# Sheets that contain oxygen compared by effective hole mass and ionisation energy

For 9 sheets that contain oxygen we give the effective hole mass and ionisation energy. All values were computed with r2SCAN+rVV10 using VASP.

```
crystal            form  hole mass (mₑ)  ionisation energy (eV)
HfSnO3         2 layers           0.745                   5.244
Hg2MoO4        2 layers           0.810                   7.079
CrClO          2 layers           0.854                   6.434
NiH2O2         2 layers           1.116                   2.833
MoO3           2 layers           1.151                   8.881
B2O3           2 layers           1.224                   7.503
GeO            2 layers           1.886                   5.205
NbSn2BiO6  single layer           2.397                   5.841
CoMoTeO6       2 layers           5.798                   6.596
```

The largest effective hole mass belongs to CoMoTeO6 (5.798 mₑ) and the smallest to HfSnO3 (0.745 mₑ). The ionisation energy does not follow the effective hole mass in any evident way in these data.